**Point defects in crystals that contain germanium: maximum atomic spin moment and gap between filled and empty levels**

This page collects calculated maximum atomic spin moment and gap between filled and empty levels for 11 point defects in crystals that contain germanium. The calculations used RPBE as implemented in SIESTA. All calculations start from structures relaxed with PBE.

| crystal | crystal structure | defect | max. spin moment of an atom (μB) | gap between filled and empty levels (eV) |
|---|---|---|---|---|
| Si2GeN4 | Pm | Si vacancy (site 1 of 4), cell of 27 atoms | 0.782 | 0.000 |
| Ga4GeS8 | C2/m | As-doped, cell of 39 atoms | 0.542 | 0.230 |
| HfTi2GeO8 | P2/m | O vacancy (next to 1 Hf and 2 Ti), cell of 23 atoms | 0.386 | 0.255 |
| HfSiGe2O8 | P2 | Ge vacancy (site 2 of 2), cell of 23 atoms | 0.695 | 0.000 |
| Ge2Se3S | C2 | Br-doped, +2% biaxial strain in the (100) plane, cell of 36 atoms | 0.155 | 0.149 |
| SiGeO4 | P2_12_12 | Ge vacancy, cell of 23 atoms | 0.537 | 0.000 |
| GeO2 | C2/m | V-doped, cell of 36 atoms | 0.928 | 0.017 |
| SiGeN2O | Cm | Ge vacancy, cell of 29 atoms | 0.852 | 0.240 |
| Ge3N4 | I-43d | F interstitial, cell of 29 atoms | 0.122 | 0.000 |
| Si3Ge3N8 | R3 | Si vacancy, cell of 27 atoms | 0.724 | 0.069 |
| Si5GeN8 | I-4 | Si vacancy (site 1 of 2), cell of 27 atoms | 0.619 | 0.000 |

With a maximum atomic spin moment of 0.542 μB for As-doped Ga4GeS8 and 0.537 μB for the Ge vacancy in SiGeO4, the two are close in maximum atomic spin moment, yet their gaps between filled and empty levels differ clearly: 0.230 eV against 0.000 eV. Knowing the maximum atomic spin moment of a crystal in this table says little about its gap between filled and empty levels.